# Effective hole mass, formation energy and effective electron mass of crystals of four elements

The table below lists the effective hole mass, formation energy and effective electron mass of 13 crystals of four elements, calculated with PBE in VASP.

```
crystal	hole mass (mₑ)	formation energy (eV/atom)	electron mass (mₑ)
B4Sb2AsP (Pm)	0.3	0.15	0.309
CuAgIBr (R3m)	0.5	-0.34	0.160
Cd3HgSe2S2 (Pm)	0.1	-0.50	0.045
ScAlGa2N4 (P3m1)	0.6	-0.94	0.233
Mg3Zn3SeS5 (P3m1)	0.4	-1.09	0.200
YSc2GaN4 (I-4m2)	0.3	-1.27	0.283
MgAl2N2F2 (F-43m)	0.8	-1.70	0.271
AlGa3In4O12 (R3)	3.0	-1.78	0.186
ZrSiPb2O6 (Amm2)	0.5	-2.26	0.327
CsLiTa2O6 (Amm2)	1.7	-2.52	0.608
NaSc2NbO6 (P4mm)	1.7	-2.81	0.429
LuSc2Al3O9 (Cmmm)	0.7	-2.96	0.738
Ba3CaNb2O9 (P6_3/mmc)	2.5	-2.99	1.122
```

B4Sb2AsP has the highest formation energy in the table, 0.15 eV/atom, and Ba3CaNb2O9 the lowest, -2.99 eV/atom. As a rule, the formation energy tends to be lower where the effective electron mass is larger.

Against the tendency, the formation energy of B4Sb2AsP is higher than that of AlGa3In4O12 (0.15 eV/atom against -1.78 eV/atom), even though B4Sb2AsP has the larger effective electron mass (0.309 mₑ against 0.186 mₑ). The 6 crystals that contain oxygen have a mean formation energy of -2.55 eV/atom, the others one of -0.81 eV/atom.